**Table of volume per atom, Young's modulus and transverse speed of sound: crystals of space group R3**

The volume per atom, Young's modulus and transverse speed of sound of 18 crystals of space group R3 were computed with SevenNet, using SevenNet-0, and are shown in the following table. Unlike the other columns, the mean atomic mass is taken from the formula, not from the calculations.

| crystal | volume per atom (Å³) | mean atomic mass (u) | Young's modulus (GPa) | transverse speed of sound (km/s) |
|---|---|---|---|---|
| CsKGeH6O6 | 11.474 | 23 | 16.9 | 1.351 |
| La2TiBiO6 | 16.218 | 63 | 63.5 | 1.918 |
| Ba3Mg2HgB3O9F3 | 14.700 | 43 | 52.1 | 1.982 |
| Ni3RuSi4 | 11.933 | 49 | 96.4 | 2.247 |
| LaFe2BiO6 | 12.715 | 56 | 134.4 | 2.697 |
| Ti2ZnCdO6 | 11.445 | 37 | 120.2 | 2.862 |
| ZrHf3WMoN6 | 11.233 | 83 | 267.4 | 2.877 |
| LiInSn2O6 | 12.427 | 46 | 133.4 | 2.902 |
| YGaIn2O6 | 12.783 | 48 | 143.7 | 2.924 |
| MgZnSn2O6 | 11.828 | 42 | 136.9 | 2.932 |
| TaNbMoP3 | 15.532 | 77 | 192.1 | 2.961 |
| Ti2MnCdO6 | 11.734 | 36 | 124.7 | 3.004 |
| AlIn3O6 | 12.012 | 47 | 169.8 | 3.151 |
| Li2HfWO6 | 11.062 | 47 | 184.7 | 3.237 |
| Mg2HfGeO6 | 10.909 | 40 | 187.0 | 3.472 |
| Mg2ZrGeO6 | 11.011 | 31 | 179.5 | 3.876 |
| Mg2SiSnO6 | 10.365 | 29 | 202.8 | 4.111 |
| Mg2TiGeO6 | 10.271 | 27 | 195.0 | 4.208 |

The highest Young's modulus in the table belongs to ZrHf3WMoN6, at 267.4 GPa. The lowest belongs to CsKGeH6O6, at 16.9 GPa. On the whole, a higher Young's modulus goes together with a higher transverse speed of sound in this table. Compare ZrHf3WMoN6 with AlIn3O6. The Young's modulus of ZrHf3WMoN6 is higher (267.4 GPa against 169.8 GPa), while its transverse speed of sound is lower (2.877 km/s against 3.151 km/s), contrary to the tendency. We also find the tendency broken for YGaIn2O6 relative to Ti2MnCdO6. Even though the Young's modulus of YGaIn2O6 is higher (143.7 GPa, against 124.7 GPa for Ti2MnCdO6), the computed transverse speed of sound of YGaIn2O6, 2.924 km/s, is lower than the 3.004 km/s obtained for Ti2MnCdO6. Going down a group in the series Mg2TiGeO6 195.0 GPa, Mg2ZrGeO6 179.5 GPa, Mg2HfGeO6 187.0 GPa, the Young's modulus does not change in one direction throughout. Averaged over the 3 crystals that contain hafnium, the Young's modulus is 213.0 GPa. The remaining crystals give a mean of 130.8 GPa. TaNbMoP3 and Mg2TiGeO6 have nearly the same Young's modulus (192.1 GPa and 195.0 GPa) but clearly different transverse speed of sound (2.961 km/s and 4.208 km/s).